### Calculated Fermi velocity and density of states near the Fermi level: crystals that contain sulfur

The following 6 crystals that contain sulfur are listed with their Fermi velocity and density of states near the Fermi level, as calculated in FLEUR MaX-R8.1 with WC. Structures: relaxed with PBE+D3(BJ) prior to these calculations. The column of mean atomic mass follows directly from each formula.

```
crystal,structure,mean Fermi velocity (×10⁵ m/s),DOS within 0.2 eV of the Fermi level (states/eV per atom),mean atomic mass (u)
TaS2,R3m,2.80,0.73,82
PtTeS,R3m,3.35,0.61,118
TiSeS,P3m1,3.70,0.26,53
NbSeS,R3m,2.33,0.89,68
ReSeS,R3m,3.62,0.67,99
TaS2,CdI2 type,5.57,0.47,82
```

TaS2 (CdI2 type) has the highest Fermi velocity in the table (5.57 ×10⁵ m/s), NbSeS the lowest (2.33 ×10⁵ m/s). Crystals with a higher Fermi velocity mostly have a lower density of states near the Fermi level. One exception: ReSeS, with Fermi velocity 3.62 ×10⁵ m/s, has a density of states near the Fermi level of 0.67 states/eV per atom, while PtTeS, with Fermi velocity 3.35 ×10⁵ m/s, has 0.61 states/eV per atom. So ReSeS has the higher Fermi velocity but its density of states near the Fermi level is higher.